The table lists the band gap and lattice parameter a of 6 crystals with the cubic perovskite structure that contain oxygen, which we calculate with BEEF-vdW in VASP 6.6.1.

| crystal | band gap (eV) | a (Å) |
|---|---|---|
| SrGeO3 | 0.0 | 3.8666 |
| YGaO3 | 2.8 | 3.8433 |
| LuGaO3 | 3.2 | 3.8325 |
| KTaO3 | 2.2 | 4.0373 |
| SrSiO3 | 2.5 | 3.7009 |
| LaGaO3 | 3.4 | 3.9264 |

We find no clear link between band gap and lattice parameter a here. SrSiO3 gives the smallest lattice parameter a we find in this table, 3.7009 Å, while KTaO3 gives the largest lattice parameter a, 4.0373 Å.